# Crystals that contain manganese: mean nearest-neighbour distance, maximum atomic spin moment and density

For 8 crystals that contain manganese, we calculated the mean nearest-neighbour distance, maximum atomic spin moment and density with LDA as implemented in VASP 6.6.1. The calculations do not provide the mean atomic mass. It is obtained from the formula of each crystal.

```
crystal	mean nearest-neighbour distance (Å)	max. spin moment of an atom (μB)	mean atomic mass (u)	density (g/cm³)
TaMnAlPt (F-43m)	2.633	0.253	114	13.5
Mn6GaCuN2 (Fm-3m)	1.990	0.747	49	8.2
MnSe2 (Pa-3)	2.379	1.091	71	7.4
MnFeCoSi (F-43m)	2.375	2.222	49	8.0
NaMn6ZnN2 (P4/mmm)	2.022	2.485	45	7.0
Mn3FeNi12 (P4/mmm)	2.438	2.810	58	9.3
MnNi2Sb (P4_2/mmc)	2.514	3.395	74	9.1
RbMnF3 (cubic perovskite)	2.232	4.401	39	4.7
```

Crystals with a higher mean atomic mass tend to have a higher density as well. The tendency does not hold for MnSe2 and Mn6GaCuN2. Although MnSe2 has a higher mean atomic mass, 71 u compared with 49 u, its density of 7.4 g/cm³ is lower than the 8.2 g/cm³ of Mn6GaCuN2. The lower density of MnSe2 relative to Mn6GaCuN2 arises despite its heavier atoms. It follows from the larger space each atom occupies. The volume per atom is 15.85 Å³ for MnSe2, compared with 9.93 Å³ for Mn6GaCuN2. As density equals mean atomic mass over volume per atom, this explains the result.